# Change in volume per atom, maximum gap near the Fermi level and distance to the site's neighbours in a set of point defects in crystals that contain niobium

Listed here are 6 point defects in crystals that contain niobium together with their change in volume per atom, maximum gap near the Fermi level and distance to the site's neighbours. The values come from LDA calculations run in the unnamed code.

```
crystal      crystal structure                      defect  change in volume (%)  max. gap near the Fermi level (eV)  mean distance to neighbours (Å)
Cs2Nb2I3Br3               Amm2  Cl-doped, cell of 30 atoms                  −1.3                               0.697                           2.5729
Li2NbBiO6                  R-3                      25% Sn                  −0.6                               1.663                           2.0505
TaNb2VO10                 Amm2                    12.5% Ti                  −0.6                               1.765                           1.8631
LaYNb2O8                    C2  Mo-doped, cell of 24 atoms                  −0.2                               2.736                           1.8592
Ta3NbO10                    Pm                       10% F                   1.4                               1.999                           2.0438
Ti2NbVO8                    Cm  Pb-doped, cell of 36 atoms                   3.8                               1.135                           2.4043
```

Among these crystals, Mo-doped LaYNb2O8 has the largest maximum gap near the Fermi level (2.736 eV) and Cl-doped Cs2Nb2I3Br3 the smallest (0.697 eV). As a rule, the maximum gap near the Fermi level is smaller where the distance to the site's neighbours is larger, though the trend is not strict.

Compare Ta3NbO10 with 10% F with TaNb2VO10 with 12.5% Ti: the distance to the site's neighbours is 2.0438 Å for Ta3NbO10 with 10% F and 1.8631 Å for TaNb2VO10 with 12.5% Ti, so Ta3NbO10 with 10% F has the larger distance to the site's neighbours. Its maximum gap near the Fermi level, however, is larger, 1.999 eV against 1.765 eV. The crystals TaNb2VO10 with 12.5% Ti and Mo-doped LaYNb2O8 have nearly the same distance to the site's neighbours (1.8631 Å and 1.8592 Å), but clearly different values of the maximum gap near the Fermi level: 1.765 eV and 2.736 eV.